### Calculated maximum zone-centre phonon frequency without LO shift and minimum optical phonon frequency of crystals that contain indium

Using PET-OMAD-S as implemented in UPET 0.3.1, we computed the maximum zone-centre phonon frequency without LO shift and minimum optical phonon frequency of 9 crystals that contain indium. The table below summarizes these values. The column for mean atomic mass is derived from each formula and does not depend on the calculations.

| crystal | structure | max. phonon at Γ, no LO shift (cm⁻¹) | min. optical phonon at Γ (cm⁻¹) | mean atomic mass (u) |
|---|---|---|---|---|
| AlInBi2 | P3m1 | 259 | 26.0 | 139.94 |
| In3Os | P4_2/mnm | 232 | 52.6 | 133.67 |
| ZrHfIn | Ima2 | 246 | 55.3 | 128.18 |
| InBiS2 | P2_1/m | 321 | 35.9 | 96.98 |
| Al3In3Sb5N | Pm | 637 | −206.6 | 87.35 |
| GaInAsP | R3m | 336 | 51.5 | 72.61 |
| In5P3N2 | Imm2 | 490 | 51.7 | 69.50 |
| ScInCdC2 | P-4m2 | 476 | −37.0 | 59.24 |
| Al2GaIn3N6 | P3m1 | 771 | 50.9 | 46.02 |

As a rule, though not without exceptions, a higher mean atomic mass goes along with a lower maximum zone-centre phonon frequency without LO shift in this set. Compare Al3In3Sb5N with ScInCdC2. The mean atomic mass is higher for Al3In3Sb5N (87.35 u against 59.24 u), but the maximum zone-centre phonon frequency without LO shift of Al3In3Sb5N is higher (637 cm⁻¹ against 476 cm⁻¹).

Of all the entries, Al2GaIn3N6 reaches the highest maximum zone-centre phonon frequency without LO shift, 771 cm⁻¹, whereas In3Os shows the lowest, 232 cm⁻¹. The 3 crystals that contain nitrogen have a mean maximum zone-centre phonon frequency without LO shift of 633 cm⁻¹, while the others average 312 cm⁻¹.

In the phonon table, negative frequencies stand for imaginary modes, which indicate that the structure is not stable in this form. Whether all of these crystals can be made is not something these calculations reveal, and some of them have so far existed only on paper.